Table of outward shift of the neighbours, defect formation energy and maximum shift of a host atom for point defects in crystals that contain sulfur

Table lists 8 point defects in crystals that contain sulfur with outward shift of the neighbours, defect formation energy and maximum shift of a host atom, calculated with rev-vdW-DF2 in Quantum ESPRESSO.

| crystal | crystal structure | defect | mean outward shift of neighbours (Å) | defect formation energy (eV) | max. shift of a host atom (Å) |
|---|---|---|---|---|---|
| TaNbSeS3 | P3m1 | Se vacancy, cell of 23 atoms | 0.152 | 2.078 | 0.41 |
| ZrMoS4 | P-6m2 | Zr-on-Mo antisite, cell of 24 atoms | 0.089 | −1.334 | 0.10 |
| WSeS | P-6m2 | S-on-W antisite (next to 6 S), cell of 24 atoms | 0.043 | 5.238 | 0.07 |
| NbMoSe2S2 | P3m1 | Se vacancy (site 1 of 4), cell of 35 atoms | 0.025 | 3.000 | 0.11 |
| Ta2PdS6 | C2/m | Pd-on-S antisite (site 2 of 3), cell of 27 atoms | 0.016 | 2.110 | 0.09 |
| HfMoTeS3 | P3m1 | Te vacancy, cell of 23 atoms | −0.014 | 2.578 | 0.05 |
| ZrPtSe3S | P3m1 | Zr vacancy, cell of 23 atoms | −0.028 | 6.644 | 0.08 |
| MoSeS | P-6m2 | Se vacancy, cell of 23 atoms | −0.050 | 2.721 | 0.06 |

Crystals with a larger maximum shift of a host atom mostly have a larger outward shift of the neighbours as well. The Pd-on-S antisite in Ta2PdS6 and the S-on-W antisite in WSeS go against the trend. Maximum shift of a host atom: 0.09 Å and 0.07 Å. Outward shift of the neighbours: 0.016 Å and 0.043 Å, so the outward shift of the neighbours of the Pd-on-S antisite in Ta2PdS6 is smaller. Of all entries, the Se vacancy in TaNbSeS3 has the largest maximum shift of a host atom and the Te vacancy in HfMoTeS3 the smallest (0.41 Å and 0.05 Å). The defects are neutral. Their energies refer to atoms exchanged with the pure elements.